Computed volume per atom and band gap of crystals that contain bromine

The table lists the volume per atom and band gap of 19 crystals that contain bromine, which we calculate with PBE+D3(BJ) in GPAW.

| crystal | volume per atom (Å³) | band gap (eV) |
|---|---|---|
| SrPbAsBr (Pmm2) | 42.2 | 0.31 |
| RbBr (rock salt) | 40.8 | 4.33 |
| Ba2GaAuBr8 (P4mm) | 32.0 | 0.00 |
| K2SrH2Br2 (P4/mmm) | 31.3 | 2.96 |
| LiAuIBr (P3m1) | 28.0 | 0.72 |
| TiBr3 (P6_3/mcm) | 27.4 | 0.00 |
| Ta2Br5Cl3 (Cm) | 27.1 | 0.90 |
| BeBr2 (Ibam) | 26.5 | 5.34 |
| AuSbPBr (P3m1) | 25.4 | 0.00 |
| ZrAsBr (P3m1) | 25.3 | 1.33 |
| AgBr (rock salt) | 23.6 | 0.66 |
| AlCuBr2Cl2 (Cm) | 23.2 | 1.53 |
| Br2Cl3F3 (Cm) | 22.0 | 1.46 |
| AgSbBr2F2 (P4mm) | 21.2 | 0.00 |
| WAsBr (P-3m1) | 19.6 | 0.00 |
| VAsBr (P3m1) | 19.5 | 0.00 |
| TaPBr (P-6m2) | 19.2 | 0.00 |
| CaHBr (P4/nmm) | 18.9 | 3.85 |
| HfTiBrN2Cl (Pm) | 18.8 | 1.12 |

Sorting by the volume per atom leaves the band gap without any clear pattern.